This table holds calculated density of states near the Fermi level and maximum atomic spin moment of 9 point defects in crystals that contain selenium. Method: PBE, program: VASP 6.6.1.

```
crystal,crystal structure,defect,DOS within 0.4 eV of the Fermi level (states/eV per atom),max. spin moment of an atom (μB)
VSe2,–,"12.5% Br, sheet",0.551,1.127
PtTeSe,P-3m1,"Fe-doped, cell of 24 atoms",0.447,0.987
FeCuIr4Se8,F-43m,"Fe-on-Ir antisite, cell of 28 atoms",0.575,3.052
Cr2CuSe4,spinel,"In-doped, cell of 28 atoms",0.259,2.924
Cr2TeSe,P-3m1,"Te vacancy, cell of 31 atoms",0.571,3.824
Fe2TeSe,P-6m2,"As-doped, cell of 32 atoms",1.052,2.362
Mn4Se7S,R3,"Mn vacancy (next to 6 Se), cell of 23 atoms",0.646,1.502
MnNiTeSe,P3m1,25% P,0.631,3.494
FeSe,NiAs type,12.5% As,1.111,2.254
```

FeSe with 12.5% As has the highest density of states near the Fermi level in the table, 1.111 states/eV per atom, and In-doped Cr2CuSe4 the lowest, 0.259 states/eV per atom. The density of states near the Fermi level does not follow the maximum atomic spin moment in any clear way here. The 3 crystals that contain iron have a mean density of states near the Fermi level of 0.913 states/eV per atom, the others one of 0.517 states/eV per atom.